## Point defects in crystals that contain selenium: change in volume per atom and distance to the site's neighbours

For 8 point defects in crystals that contain selenium, the change in volume per atom and distance to the site's neighbours were calculated with PBEsol+D3(BJ), using SIESTA, and are given below.

```
crystal      crystal structure                                             defect  change in volume (%)  mean distance to neighbours (Å)
Mg2Cd2SeS3                Pmm2                                             25% Bi                 3.650                             2.81
GaInTeSe                   R3m  14.3% I, −1.5% biaxial strain in the (0001) plane                 0.220                             2.82
GaInSe2                 Pmn2_1                                           12.5% Pb                 0.093                             2.86
Zn8SeS7                   P3m1                                           4.17% Li                -0.138                             2.33
Mg4Te3Se                 P-4m2                          P-doped, cell of 32 atoms                -0.602                             2.53
Zn5HgTe4Se2               P3m1                                           8.33% Sb                -0.812                             2.57
Hg2TeSe                    R3m                         Ga-doped, cell of 28 atoms                -0.818                             2.60
BiSe                     P-3m1                                            16.7% S                -1.556                             2.96
```

The distances to the site's neighbours did not follow the changes in volume per atom in any clear way. Of the crystals in the table, Mg2Cd2SeS3 with 25% Bi had the largest change in volume per atom, at 3.650 %, and BiSe with 16.7% S the smallest, at -1.556 %.